For 8 crystals of space group P-62m that contain germanium, the Young's modulus, elastic constant C44, lattice parameter a and Poisson's ratio given below were obtained from MACE-MPA-0 calculations performed in MACE.

```
crystal      Young's modulus (GPa)  C44 (GPa)  a (Å)  Poisson's ratio
TiTaGe                         250      126.5   6.89           0.2866
TiNbGe                         246      122.6   6.92           0.2768
Ru6Si2Ge                       234      122.7   6.09           0.3457
Ti6SiGe2                       205      107.7   6.90           0.2750
Ti3Co3Si2Ge                    201      115.8   6.09           0.3161
ZrTiGe                         199      103.8   7.07           0.2640
PdWGe                          182      113.2   6.43           0.3814
Pt6SiGe2                        93       42.5   6.63           0.4230
```

A higher Young's modulus generally goes with a higher elastic constant C44 in this set. Comparing TiNbGe with Ru6Si2Ge gives a counterexample. The Young's modulus of TiNbGe (246 GPa) exceeds that of Ru6Si2Ge (234 GPa), while the elastic constant C44 of TiNbGe (122.6 GPa) is lower than that of Ru6Si2Ge (122.7 GPa). The mean Young's modulus is 220 GPa among the 5 crystals that contain titanium and 170 GPa among the remainder.